# Computed band gap and ionisation energy for films that contain selenium

Here we collect the band gap and ionisation energy of 12 films that contain selenium. Every value was calculated with PBEsol, using GPAW. The crystal structures had been relaxed beforehand with r2SCAN.

```
crystal          crystal structure                    film  band gap (eV)  ionisation energy (eV)
Mg4Se3S(11-20)               P-6m2                   4.5 Å          2.639                    6.08
Cd3TeSe2(10-10)             P6_3mc                  11.4 Å          0.915                    5.39
ZnHgTeSe(11-20)               P3m1                   8.6 Å          1.136                    5.45
GeSnSeS(11-20)                 R3m                   8.0 Å          0.894                    4.66
MgCd2Te2Se(010)                 Cm                   9.0 Å          1.771                    5.68
ZnHgSeS(11-20)                 R3m                   6.0 Å          1.414                    5.72
ZnIn2Se4(101)                I-42m                  10.2 Å          1.033                    5.62
MgSe(11-20)                      –  8 Å, Se at the surface          2.842                    6.29
Cd3SeS2(100)                  Imm2                   6.3 Å          1.682                    5.84
SrMgSe2(110)                P4/mmm                  14.8 Å          0.897                    4.53
CdSeO4(100)                 Pmn2_1                  13.1 Å          2.038                    7.74
ZnSe(10-10)               wurtzite                   6.9 Å          1.895                    5.76
```

No crystal here goes above the band gap of MgSe(11-20), which is 2.842 eV, or below that of GeSnSeS(11-20), which is 0.894 eV. On the whole, crystals with a higher ionisation energy also have a larger band gap, though not every pair follows this. Not every crystal fits, though. GeSnSeS(11-20) has a higher ionisation energy than SrMgSe2(110) (4.66 eV against 4.53 eV), yet a smaller band gap (0.894 eV against 0.897 eV). The mean band gap is 2.037 eV among the 4 crystals that contain magnesium, compared with 1.376 eV among the rest.